**Volume per atom and density of crystals that contain tin**

For 10 crystals that contain tin, the table reports the volume per atom and density, computed at the rigid-ion Morse level in LAMMPS 22 Jul 2025. Mean atomic masses are derived from the formulas and do not depend on the calculations. Not every crystal listed here has necessarily been made, and calculations of this kind cannot establish whether it can be. Some are known only on paper.

\begin{tabular}{lrrr}
\hline
crystal & mean atomic mass (u) & volume per atom (Å³) & density (g/cm³) \\
\hline
SiGe2SnO8 (Cmm2) & 35 & 9.732 & 6.0 \\
ZrSnO4 (I4\_1/amd) & 46 & 13.467 & 5.6 \\
Mg2Sn3O8 (C2/m) & 41 & 12.486 & 5.4 \\
CaSnO3 (Amm2) & 41 & 12.975 & 5.3 \\
MgGeSnO5 (Amm2) & 37 & 11.812 & 5.2 \\
LiAlSn2O6 (Pmm2) & 37 & 11.947 & 5.1 \\
Ti3SnO8 (C2/m) & 33 & 10.825 & 5.0 \\
SnO2 (Pccn) & 50 & 18.038 & 4.6 \\
GeSnO4 (P-6m2) & 43 & 24.672 & 2.9 \\
Ge3SnO8 (P3m1) & 39 & 22.649 & 2.8 \\
\hline
\end{tabular}

- Across the table, the volume per atom mostly rises with the mean atomic mass, though not in every case.
- ZrSnO4 and Ge3SnO8 run against the tendency: with a mean atomic mass of 46 u against 39 u, ZrSnO4 has the higher mean atomic mass, whereas its volume per atom, 13.467 Å³ against 22.649 Å³, is smaller.
- SnO2 and GeSnO4 also do not follow the tendency. The mean atomic mass of SnO2 is 50 u and that of GeSnO4 is 43 u, so SnO2 has the higher mean atomic mass. Its volume per atom, however, is 18.038 Å³, which is smaller than the 24.672 Å³ of GeSnO4.
- GeSnO4 shows the largest volume per atom in the set, 24.672 Å³, while SiGe2SnO8 shows the smallest, 9.732 Å³.